This exercise uses calculated data for 7 crystals that contain oxygen. The table gives density and volume per atom, obtained with LDA in Quantum ESPRESSO.

| crystal | density (g/cm³) | volume per atom (Å³) |
|---|---|---|
| VO2 (P4_2/mnm) | 4.930 | 9.3 |
| GeO2 (I-42d) | 3.754 | 15.4 |
| YCoO3 (R-3c) | 6.730 | 9.7 |
| NaTaSO2 (P4/mmm) | 5.989 | 14.9 |
| KLaTi2O6 (Fm-3m) | 5.374 | 11.4 |
| HfSiO4 (I-4m2) | 6.914 | 10.8 |
| CdPdO2 (P4/mmm) | 8.830 | 11.8 |

- Of all the crystals, GeO2 has the largest volume per atom, with 15.4 Å³. At the other end stands VO2, with 9.3 Å³.
- Does the volume per atom follow the density? For these crystals, no clear pattern emerges.
- To find the density, divide the mean atomic mass by the volume per atom. Take the mass in u and the volume in Å³. Then multiply by 1.6605 to obtain g/cm³.